# Crystals of space group P4/mmm with their computed density of states near the Fermi level, mean nearest-neighbour distance, formation energy and minimum optical phonon frequency

We calculated the density of states near the Fermi level, mean nearest-neighbour distance, formation energy and minimum optical phonon frequency for 7 crystals of space group P4/mmm using PBE in CP2K 2026.2, and the results are gathered in the table.

| crystal | DOS within 0.2 eV of the Fermi level (states/eV per atom) | mean nearest-neighbour distance (Å) | formation energy (eV/atom) | min. optical phonon at Γ (cm⁻¹) |
|---|---|---|---|---|
| CdPtS2 | 0.3 | 2.6280 | −0.159 | 52 |
| Ga2Ag | 0.3 | 2.6388 | −0.007 | 45 |
| ZnCuO2 | 0.4 | 2.1490 | −0.843 | 128 |
| Al2PtRh | 0.4 | 2.6339 | −0.995 | 97 |
| ZrPdSi2 | 0.5 | 2.7817 | −0.545 | 38 |
| NbGaCo2 | 0.8 | 2.5456 | −0.161 | 141 |
| TaNb | 1.2 | 2.7656 | 0.166 | 115 |

Of all entries, NbGaCo2 has the highest minimum optical phonon frequency (141 cm⁻¹) and ZrPdSi2 has the lowest minimum optical phonon frequency (38 cm⁻¹). Looking down the table, you will see that a lower minimum optical phonon frequency mostly comes with a larger mean nearest-neighbour distance, although not in every case. There are exceptions, TaNb among them. Its mean nearest-neighbour distance (2.7656 Å) is larger than that of CdPtS2 (2.6280 Å), while its minimum optical phonon frequency (115 cm⁻¹) is higher than that of CdPtS2 (52 cm⁻¹). A similar mean nearest-neighbour distance does not guarantee a similar minimum optical phonon frequency. Compare ZrPdSi2 (2.7817 Å, 38 cm⁻¹) with TaNb (2.7656 Å, 115 cm⁻¹).